# Crystals of the Cu3Au type: computed density, lattice parameter a and formation energy

Listed below are the density, lattice parameter a and formation energy of 11 crystals of the Cu3Au type. The values were calculated with UPET at the PET-MAD-S 1.6 level.

```
crystal  density (g/cm³)   a (Å)  formation energy (eV/atom)
ThY3               6.374  5.0650                        0.04
HgPt3             19.794  4.0397                        0.02
BaIn3              6.432  4.9917                       −0.36
W3Mo              16.710  4.0071                        0.55
LiAl3              2.280  4.0001                       −0.08
Cu3Ir             13.018  3.6553                        0.07
CdPt3             17.981  4.0089                       −0.24
AgW3              17.427  3.9755                        0.66
Al3Ag              4.870  4.0078                        0.01
ZnPt3             18.283  3.8951                       −0.38
Ag3Pt             12.892  4.0577                       −0.02
```

With 19.794 g/cm³, the density of HgPt3 is the highest in the set. The lowest density, 2.280 g/cm³, is calculated for LiAl3. Within this table, the lattice parameter a shows no systematic dependence on the density. A mean density of 17.238 g/cm³ is found for the 4 crystals that contain platinum, and of 9.587 g/cm³ for the others. The density neither rises nor falls consistently in the series ZnPt3 18.283 g/cm³, CdPt3 17.981 g/cm³, HgPt3 19.794 g/cm³, which differs only in one element taken from successive periods of the same group.